Calculations with PBEsol in VASP give the density, formation energy and volume per atom of the 10 crystals of space group I4/mmm shown in the table. Unlike the other quantities, the mean atomic mass is taken from the formula rather than calculated.

```
crystal    density (g/cm³)  formation energy (eV/atom)  volume per atom (Å³)  mean atomic mass (u)
Rb3FeF6               3.64                       -2.51                 19.46                 42.62
Sc2AlN3               4.24                       -1.74                 10.38                 26.49
TiGe2O6               5.86                       -1.71                  9.11                 32.12
Li3ICl2               3.03                       -1.65                 19.94                 36.44
BaAu2Se2              9.80                       -0.68                 23.36                137.84
CaGe4S5               4.10                       -0.64                 19.87                 49.09
KNi2Se2               5.42                       -0.54                 19.27                 62.89
MgAg3                 8.52                       -0.18                 16.95                 86.98
Co4NiSn10             8.55                       -0.17                 19.17                 98.77
Ga3W                 10.94                        0.11                 14.92                 98.25
```

Mean atomic mass and formation energy tend to rise together, a higher mean atomic mass mostly going with a higher formation energy. BaAu2Se2 departs from this: its mean atomic mass is higher than that of MgAg3 (137.84 u against 86.98 u), yet its formation energy is lower (-0.68 eV/atom against -0.18 eV/atom). The comparison of Rb3FeF6 with TiGe2O6 also runs counter to the tendency. The mean atomic mass of Rb3FeF6 is higher (42.62 u against 32.12 u), while its formation energy (-2.51 eV/atom) is lower than that of TiGe2O6 (-1.71 eV/atom). The formation energy ranges from -2.51 eV/atom for Rb3FeF6 to 0.11 eV/atom for Ga3W.